**Table of Debye temperature and Young's modulus for crystals that contain selenium**

The table below lists the Debye temperature and Young's modulus of 12 crystals that contain selenium. All values were calculated with PBEsol in the unnamed plane-wave code.

```
crystal            elastic Debye temperature (K)  Young's modulus (GPa)
Mg6Te5Se (C2/m)                              301                  84.05
SnSe2 (Pbca)                                  88                   9.69
Ca5MgSe6 (Cm)                                143                  15.39
Al2Se3 (Immm)                                351                  96.82
Zn6TeSe5 (P3m1)                              260                  70.94
In2Se2S (P1)                                 174                  32.40
Ga4Cu2P2Se3S (C2)                            332                  96.54
Nb3Se4 (P6_3/m)                              329                 126.14
Hg6SeS5 (P3m1)                               160                  42.12
Li2HgSiSe4 (Ama2)                            194                  36.01
In4SeS3 (Pm-3m)                              191                  41.76
PdPt3Se8 (R-3)                               239                  94.70
```

The Young's modulus and the Debye temperature tend to go together here. Where the Young's modulus is higher, the Debye temperature is mostly higher as well. One exception is Hg6SeS5. Its Young's modulus is higher than that of Li2HgSiSe4 (42.12 GPa against 36.01 GPa), yet its Debye temperature is lower (160 K against 194 K). Among these crystals the Debye temperature is highest for Al2Se3 and lowest for SnSe2, with values of 351 K and 88 K.